# Computed substitution energy and distance to the site's neighbours of lead-doped crystals

For 16 lead-doped crystals, I calculated the substitution energy and distance to the site's neighbours with rVV10 in the unnamed plane-wave code, and the results are in the table below.

| crystal | crystal structure | defect | substitution energy (eV) | mean distance to neighbours (Å) |
|---|---|---|---|---|
| BN | P6_3/mmc | Pb-doped, cell of 48 atoms | 7.9 | 2.262 |
| In3Te4 | R-3m | Pb-doped, cell of 28 atoms | 0.1 | 3.205 |
| Sb2S3 | Pnma | Pb-doped, cell of 40 atoms | 0.2 | 2.878 |
| Bi4Se3S3 | Pm | Pb-doped, cell of 40 atoms | 0.5 | 3.095 |
| GeSb4Te7 | P-3m1 | Pb-doped, cell of 48 atoms | −0.3 | 3.235 |
| SiBi4Te7 | P-3m1 | Pb-doped, cell of 48 atoms | 0.0 | 3.273 |
| TiSe2 | CdI2 type | Pb-doped, cell of 27 atoms | 3.8 | 2.855 |
| Sb4Te3Se3 | C2/m | Pb-doped, cell of 30 atoms | −0.3 | 3.179 |
| GaIn3Se3S | P3m1 | Pb-doped, cell of 32 atoms | 1.1 | 2.893 |
| GeSb4Te6S | P-3m1 | Pb-doped, cell of 36 atoms | −0.2 | 3.243 |
| Hf2SnSe3S3 | P3m1 | Pb-doped, cell of 36 atoms | 1.1 | 2.730 |
| Bi3SbTe5Se | Cm | Pb-doped, cell of 40 atoms | −0.2 | 3.235 |
| Sb2Te2Se | R-3m | Pb-doped, cell of 35 atoms | −0.2 | 3.164 |
| HgSe | P3_221 | Pb-doped, cell of 24 atoms | −0.5 | 3.025 |
| WS2 | P6_3/mmc | Pb-doped, cell of 24 atoms | 6.3 | 2.658 |
| Sb2TeSe2 | R3m | Pb-doped, cell of 35 atoms | −0.2 | 3.093 |

In terms of distance to the site's neighbours, the range runs from 2.262 Å for Pb-doped BN up to 3.273 Å for Pb-doped SiBi4Te7. Crystals with a larger distance to the site's neighbours mostly have a lower substitution energy, though not in every case. Against this, Pb-doped SiBi4Te7 has a larger distance to the site's neighbours than Pb-doped HgSe (3.273 Å against 3.025 Å), while its substitution energy is higher: 0.0 eV against −0.5 eV. Likewise, Pb-doped In3Te4 has a larger distance to the site's neighbours than Pb-doped Sb2TeSe2, 3.205 Å against 3.093 Å, but a higher substitution energy, 0.1 eV against −0.2 eV. Taking the 8 crystals that contain tellurium, the mean distance to the site's neighbours is 3.203 Å, against 2.800 Å for the rest. Pb-doped Sb2S3 and Pb-doped TiSe2 have nearly the same distance to the site's neighbours (2.878 Å and 2.855 Å), but clearly different values of the substitution energy: 0.2 eV against 3.8 eV. For the defects, I assumed neutral charge, with energies given for exchange of atoms with the pure elements.